Calculations with PBEsol in the unnamed plane-wave code provide the volume per atom, maximum atomic spin moment and formation energy of 8 crystals that contain zirconium, which are set out in the table below. The mean atomic mass requires no calculation, since it is fixed by the chemical formula alone.

| crystal | mean atomic mass (u) | volume per atom (Å³) | max. spin moment of an atom (μB) | formation energy (eV/atom) |
|---|---|---|---|---|
| Zr2V3N5 (R-3m) | 40.5 | 9.752 | 0.00 | -1.382 |
| ZrVSiC (R3m) | 45.6 | 13.513 | 0.23 | -0.542 |
| ZrHfTi2VN5 (Imm2) | 48.6 | 10.151 | 0.40 | -1.703 |
| Zr3HfMn8 (P3m1) | 74.3 | 13.726 | 0.83 | -0.247 |
| ZrRuPb2O6 (Fm-3m) | 70.3 | 13.057 | 1.03 | -1.768 |
| ZrCo2Pt2 (I4/mmm) | 119.8 | 15.344 | 1.63 | -0.315 |
| NaZr2FeO6 (Amm2) | 35.7 | 13.852 | 3.51 | -2.383 |
| TbYZr2Cu4Ru4 (P3m1) | 90.7 | 16.075 | 5.97 | -0.235 |

As a rough tendency, rather than a strict rule, the mean atomic mass is higher for those crystals whose formation energy is higher. Zr2V3N5 runs against this tendency: its formation energy of -1.382 eV/atom is higher than that of ZrRuPb2O6 (-1.768 eV/atom), yet its mean atomic mass, 40.5 u, is lower than the 70.3 u found for ZrRuPb2O6. The highest formation energy in the table is found for TbYZr2Cu4Ru4, namely -0.235 eV/atom, and the lowest for NaZr2FeO6, namely -2.383 eV/atom.